## Table of maximum atomic spin moment, mean nearest-neighbour distance and density for crystals that contain nickel

Calculations with PBE in the unnamed code gave the maximum atomic spin moment, mean nearest-neighbour distance and density of 10 crystals that contain nickel, which are collected in the table below. No calculation was needed for the mean atomic mass, which was derived from the formula of each crystal.

| crystal | structure | max. spin moment of an atom (μB) | mean atomic mass (u) | mean nearest-neighbour distance (Å) | density (g/cm³) |
|---|---|---|---|---|---|
| Co2NiCu3Ir2 | P1 | 1.8 | 94 | 2.507 | 12.58 |
| CoNiCuRh | Cm | 1.9 | 71 | 2.504 | 9.70 |
| FeCoNi | P3m1 | 2.5 | 58 | 2.501 | 8.57 |
| FeNi2Mo2 | C2/m | 2.0 | 73 | 2.484 | 9.46 |
| MnCoNiCu | P4mm | 2.5 | 59 | 2.440 | 8.58 |
| Sr2NiWO6 | I4/m | 1.6 | 51 | 2.082 | 6.82 |
| Ba2YNi4O8 | Cmmm | 0.4 | 48 | 2.037 | 6.03 |
| FeNi2B3 | C2/m | 0.7 | 34 | 1.957 | 7.11 |
| ZnCoNiO4 | Imma | 0.8 | 35 | 1.924 | 5.91 |
| AlNi2O4 | I4_1/amd | 1.2 | 30 | 1.864 | 5.07 |

For the 4 crystals in the table that contain oxygen, the maximum atomic spin moment averaged 1.0 μB. The remaining crystals averaged 1.9 μB. The table showed a tendency for the maximum atomic spin moment to be larger in crystals where the mean atomic mass was higher. This tendency did not hold for Co2NiCu3Ir2 and FeCoNi. Although Co2NiCu3Ir2 had the higher mean atomic mass (94 u against 58 u), its maximum atomic spin moment of 1.8 μB was smaller than the 2.5 μB of FeCoNi.

PBE usually gives volumes slightly larger than measured, and hence densities slightly too low.